Screening crystals of space group P-3m1 that contain oxygen by elastic constant C13 and transverse speed of sound

This screening covered 10 crystals of space group P-3m1 that contain oxygen. Their elastic constant C13 and transverse speed of sound were computed with rigid-ion Morse in LAMMPS and are collected in the table.

```
crystal       C13 (GPa)  transverse speed of sound (km/s)
MgNi2O3           109.2                               4.4
BaSr2Zr3O9        130.6                               4.3
Ba2SrZr3O9        127.6                               4.2
BaSr2ZrTi2O9       99.4                               4.1
Ba3Zr2SnO9        111.7                               3.9
Mn2NiO3            88.3                               3.9
Ba3ZrSn2O9         99.8                               3.7
Ba2CaSn3O9         93.4                               3.7
Ba3Ti2SnO9         80.9                               3.7
BaSr2O3            53.0                               2.6
```

The highest transverse speed of sound in the table, 4.4 km/s, is found for MgNi2O3. At the other end, BaSr2O3 has the lowest transverse speed of sound, 2.6 km/s. On the whole, the higher the transverse speed of sound, the higher the elastic constant C13. Mn2NiO3 goes against the trend when set beside Ba3ZrSn2O9. Its transverse speed of sound is higher, 3.9 km/s against 3.7 km/s, while its elastic constant C13 is lower, 88.3 GPa against 99.8 GPa.